Density and mean nearest-neighbour distance for a set of crystals that contain tantalum

For 18 crystals that contain tantalum, we collect here the density and mean nearest-neighbour distance as obtained from r2SCAN calculations carried out in VASP. The mean atomic mass listed in the table follows from the formula alone and was not computed.

| crystal | structure | density (g/cm³) | mean nearest-neighbour distance (Å) | mean atomic mass (u) |
|---|---|---|---|---|
| Ta3Nb | Fm-3m | 14.5 | 2.87 | 158.94 |
| TiTaRu2 | Heusler | 11.8 | 2.70 | 107.74 |
| TaGe | Cmmm | 10.9 | 2.59 | 126.79 |
| Ti3TaMn4 | Fmmm | 8.5 | 2.58 | 68.04 |
| TaNbP2 | C2 | 8.8 | 2.53 | 83.95 |
| TaNbSe5 | C2/m | 5.6 | 2.50 | 95.53 |
| TaNb2N3 | Pmn2_1 | 10.4 | 2.22 | 68.13 |
| TaWC2 | P-6m2 | 14.7 | 2.22 | 97.20 |
| TiTa2Nb2N5 | P-6m2 | 10.4 | 2.21 | 66.56 |
| Ta4Nb2AsPC4 | Cm | 10.4 | 2.21 | 88.63 |
| Ti2Ta2NbC5 | Imm2 | 9.4 | 2.19 | 61.06 |
| TaMoCN | P3m1 | 11.7 | 2.19 | 75.73 |
| Ta2N | CdI2 type | 15.5 | 2.18 | 125.30 |
| TaNb5C6 | R32 | 7.6 | 2.13 | 59.80 |
| Na4Ta3SbO12 | P-1 | 6.8 | 2.05 | 47.43 |
| TaV3B4 | Imm2 | 8.1 | 2.03 | 47.13 |
| TaNb5N6 | R3 | 7.7 | 1.97 | 60.79 |
| TaSiC2 | Pm | 7.9 | 1.94 | 58.26 |

Among these crystals, Ta3Nb has the largest mean nearest-neighbour distance, at 2.87 Å, while TaSiC2 has the smallest, at 1.94 Å. A larger mean nearest-neighbour distance generally goes along with a higher mean atomic mass in this set. Among the departures from this tendency is Ti3TaMn4. Its mean nearest-neighbour distance of 2.58 Å exceeds the 2.18 Å of Ta2N, whereas its mean atomic mass (68.04 u) is lower than the 125.30 u found for Ta2N. With mean nearest-neighbour distances of 2.59 Å and 2.58 Å, TaGe and Ti3TaMn4 are almost alike in this respect, but their mean atomic masses, 126.79 u and 68.04 u, are clearly apart.